This table covers 10 crystals of space group I-43d. It shows lattice parameters a. These were computed with r2SCAN, using the unnamed code. The mean atomic mass is not a calculated result. It follows from the formula.

| crystal | mean atomic mass (u) | a (Å) |
|---|---|---|
| La3Pt3Bi4 | 183.79 | 10.229 |
| La3Pt3Sb4 | 148.90 | 10.053 |
| La3Au3As4 | 130.73 | 9.833 |
| La3Pt3As4 | 130.17 | 9.669 |
| La3Pd3As4 | 103.57 | 9.639 |
| Zr3Ni3Sb4 | 93.68 | 9.093 |
| Sn3N4 | 58.88 | 7.468 |
| Zr3N4 | 47.10 | 7.629 |
| Ge3N4 | 39.13 | 6.806 |
| Si3N4 | 20.04 | 6.443 |

La3Pt3Bi4 has the largest lattice parameter a, at 10.229 Å. Si3N4 has the smallest, at 6.443 Å. Compare mean atomic mass and lattice parameter a. In most cases, the crystal with the higher mean atomic mass also has the larger lattice parameter a. The tendency does not hold for Sn3N4 and Zr3N4. The mean atomic mass is 58.88 u for Sn3N4 and 47.10 u for Zr3N4. The lattice parameter a is 7.468 Å for Sn3N4 and 7.629 Å for Zr3N4, so smaller for Sn3N4. Consider La3Pt3As4 9.669 Å, La3Pt3Sb4 10.053 Å, La3Pt3Bi4 10.229 Å. Here the lattice parameter a increases with each step down the group. Consider the 4 crystals that contain nitrogen. On average their lattice parameter a is 7.087 Å. The remaining crystals average 9.753 Å.